I ran PBEsol calculations in VASP 6.6.1 for 9 crystals that contain scandium, and the table collects the resulting Debye temperature and density.

```
crystal     structure  elastic Debye temperature (K)  density (g/cm³)
YScAlInO6          R3                          568.5            5.421
Sc2CdO4        spinel                          486.3            4.886
Mg3ScB8        P6/mmm                         1078.5            2.963
ScAg2BiS4        P2/m                          216.6            6.216
YScP2O8         I-4m2                          626.9            4.006
ScSe        rock salt                          355.5            5.223
Sc2ZnPd       Heusler                          332.5            6.120
ScAl2In3N6       P31m                          483.4            5.414
Y2ScAlO6          R-3                          585.6            5.103
```

Crystals with a higher density mostly turn out to have a lower Debye temperature. The tendency does not hold for YScAlInO6 compared with ScSe. Although the density of YScAlInO6 is higher (5.421 g/cm³ against 5.223 g/cm³), its Debye temperature, 568.5 K, is higher than the 355.5 K of ScSe. If I sort the table by density, ScAg2BiS4 comes out on top at 6.216 g/cm³ and Mg3ScB8 at the bottom at 2.963 g/cm³.